Elemental crystals: product of resistivity and mean free path, density of states near the Fermi level and Drude plasma energy

This table gives calculated values of product of resistivity and mean free path, density of states near the Fermi level and Drude plasma energy for 15 elemental crystals. The calculations were done with LDA in Elk. Note for beginners: the structures were not relaxed with the same method. That step was done beforehand with PBEsol.

```
crystal      resistivity × mean free path (×10⁻¹⁶ Ω m²)  DOS within 0.2 eV of the Fermi level (states/eV per atom)  Drude plasma energy (eV)
In (I4/mmm)                                       7.072                                                       0.44                     10.58
Re (fcc)                                          4.321                                                       0.85                      9.80
Zn (hcp)                                          9.052                                                       0.19                      9.28
Ag (fcc)                                          8.318                                                       0.26                      9.22
Cu (fcc)                                          6.519                                                       0.30                      9.14
Au (fcc)                                          8.364                                                       0.28                      8.92
Pt (fcc)                                          3.440                                                       1.78                      8.91
Hf (fcc)                                          5.760                                                       1.44                      6.69
Li (fcc)                                          9.416                                                       0.50                      6.58
Ti (fcc)                                          5.138                                                       1.67                      6.12
Be (hcp)                                         19.292                                                       0.06                      5.65
Y (fcc)                                          10.291                                                       1.45                      4.42
Y (hcp)                                           9.672                                                       1.96                      4.18
Ca (fcc)                                         11.483                                                       1.30                      3.87
Sr (bcc)                                         32.023                                                       1.07                      2.50
```

The product of resistivity and mean free path ranges from 3.440 ×10⁻¹⁶ Ω m² for Pt up to 32.023 ×10⁻¹⁶ Ω m² for Sr. As a rule, crystals with a higher Drude plasma energy have a smaller product of resistivity and mean free path, though there are exceptions. Not every pair follows this. The product of resistivity and mean free path of Zn (9.052 ×10⁻¹⁶ Ω m²) is larger than that of Ti (5.138 ×10⁻¹⁶ Ω m²), even though Zn has a higher Drude plasma energy, 9.28 eV against 6.12 eV.